# Crystals that contain nitrogen: effective electron mass and mean nearest-neighbour distance

The table lists 7 crystals that contain nitrogen together with their effective electron mass and mean nearest-neighbour distance, as calculated with r2SCAN in VASP.

```
crystal            electron mass (mₑ)  mean nearest-neighbour distance (Å)
In2B3P2N3 (Cm)                    0.5                                 1.76
Sc2AlIn3N6 (P2/m)                 0.2                                 2.21
AlB3P2N2 (Imm2)                   0.6                                 1.70
La2HfS2N2 (P-6m2)                 0.3                                 2.49
LiCNO (R3m)                       0.7                                 1.43
Y2ScInN4 (P2/m)                   0.3                                 2.35
HfPbN2 (P4/nmm)                   0.2                                 2.12
```

On the whole, the mean nearest-neighbour distance goes down as the effective electron mass goes up, although some crystals may not fit the trend. Compare La2HfS2N2 with Sc2AlIn3N6. The effective electron mass is larger for La2HfS2N2 (0.3 mₑ against 0.2 mₑ), but the mean nearest-neighbour distance of La2HfS2N2 is larger (2.49 Å against 2.21 Å).